## Longitudinal speed of sound, volume per atom and band gap for crystals of three elements

The table lists 8 crystals of three elements. For each, it gives the longitudinal speed of sound, volume per atom and band gap. The values were calculated with SOGGA11 in VASP 6.6.1.

```
crystal  structure  longitudinal speed of sound (km/s)  volume per atom (Å³)  band gap (eV)
Ba2AuP     Heusler                                 2.9                31.308            0.7
Sr2AuP     Heusler                                 3.4                28.170            0.6
ZnSnAs2      I-42d                                 4.2                25.480            0.2
Ca2AuP     Heusler                                 4.0                23.887            0.4
V2SnC     P6_3/mmc                                 5.7                14.209            0.0
ScInN2      P4/nmm                                 7.6                12.125            0.7
RuSbO3         R3c                                 5.6                11.205            0.0
B3PN2         Imm2                                13.6                 7.527            0.3
```

Of all the crystals, B3PN2 reached the highest longitudinal speed of sound: 13.6 km/s. Ba2AuP had the lowest longitudinal speed of sound: 2.9 km/s. We saw a tendency in the table. Where the longitudinal speed of sound was higher, the volume per atom was mostly smaller. ZnSnAs2 went against this. Its longitudinal speed of sound was higher than that of Ca2AuP (4.2 km/s against 4.0 km/s). Yet its volume per atom was larger: 25.480 Å³ against 23.887 Å³.